The table below lists the maximum zone-centre phonon frequency without LO shift and elastic constant C44 of 7 crystals of three elements, all calculated with PBE in VASP.

\begin{tabular}{lrrr}
\hline
crystal & structure & max. phonon at Γ, no LO shift (cm⁻¹) & C44 (GPa) \\
\hline
AgPO3 & Fd-3m & 778.89 & 97.0 \\
FeCoNi & I4mm & 257.44 & 90.7 \\
Li2LaCd & Heusler & 279.42 & 8.2 \\
PdAs2O6 & P-31m & 641.77 & 1.4 \\
Hf3InN4 & Pm-3m & 457.99 & 87.0 \\
MoTeO6 & P4mm & 923.07 & 61.1 \\
Pt2SiGe & P4/mmm & 167.14 & 15.8 \\
\hline
\end{tabular}

A quick scan shows that the elastic constant C44 ranges from 1.4 GPa for PdAs2O6 up to 97.0 GPa for AgPO3. A first guess might be that elastic constant C44 and maximum zone-centre phonon frequency without LO shift go together, but in this table they show no clear relation.